Volume per atom, density and formation energy of crystals of three elements

The values of volume per atom, density and formation energy shown here for 11 crystals of three elements were obtained from calculations with r2SCAN, run in the unnamed code.

```
crystal	volume per atom (Å³)	density (g/cm³)	formation energy (eV/atom)
La4Bi3Sb (Pm-3m)	36.5	7.4	-1.37
Ba2HfSe4 (I4/mmm)	31.3	5.8	-2.04
Hg3SI (Pm-3m)	30.2	8.4	-0.04
InAuSn (R-3m)	24.4	9.8	-0.19
TiAlPt2 (P4mm)	15.7	12.3	-0.93
HfRu2Ge (P4/mmm)	15.2	12.4	-0.56
Pt6RhIr (P-6m2)	15.1	20.2	0.10
V2Zn5Pt (C222)	14.2	9.1	-0.12
ZrHfO4 (I4_1/a)	11.2	8.2	-3.74
ScGaN2 (Pmmn)	10.4	5.7	-1.16
ScAlN2 (R-3m)	9.8	4.2	-1.73
```

- Crystals with a higher formation energy tend to have a higher density as well, though not in every case.
- The tendency does not hold for Hg3SI and TiAlPt2. Although the formation energy of Hg3SI is higher (−0.04 eV/atom compared with −0.93 eV/atom), its density of 8.4 g/cm³ is lower than the 12.3 g/cm³ of TiAlPt2.
- Among the 3 crystals that contain platinum, the density averages 13.9 g/cm³. For the remaining crystals, the average is 7.7 g/cm³.
- In density, the table spans from ScAlN2, at 4.2 g/cm³, up to Pt6RhIr, at 20.2 g/cm³.